Volume per atom and formation energy across crystals of three elements

8 crystals of three elements listed. Their volume per atom and formation energy were calculated with PW91, run in VASP. Mean atomic mass is not a calculated result. It follows from the formula.

| crystal | mean atomic mass (u) | volume per atom (Å³) | formation energy (eV/atom) |
|---|---|---|---|
| Si2GeSn (Fmm2) | 61.9 | 26.27 | 0.18 |
| Si7Ge8Sn (P-4m2) | 56.0 | 23.00 | 0.06 |
| Al6CoNi2 (I4/mmm) | 37.6 | 15.23 | −0.44 |
| NaPt3B (P6/mmm) | 123.8 | 15.23 | −0.45 |
| TiAlCo2 (P4/mmm) | 48.2 | 12.37 | −0.57 |
| CaCuO2 (P4/mmm) | 33.9 | 12.04 | −1.87 |
| Zr3Ti2N5 (I4/mmm) | 43.9 | 11.28 | −1.73 |
| Hf3Ti2N5 (I4/mmm) | 70.1 | 11.00 | −1.77 |

Largest value of formation energy is for Si2GeSn (0.18 eV/atom). Smallest is for CaCuO2 (−1.87 eV/atom). Trend: larger volume per atom, higher formation energy. It holds for most rows, not all. Compare CaCuO2 and Zr3Ti2N5. CaCuO2 has the larger volume per atom, 12.04 Å³ against 11.28 Å³. But its formation energy is lower, −1.87 eV/atom against −1.73 eV/atom. Split the table. The 3 crystals that contain titanium have a mean formation energy of −1.36 eV/atom. The remaining ones have −0.50 eV/atom.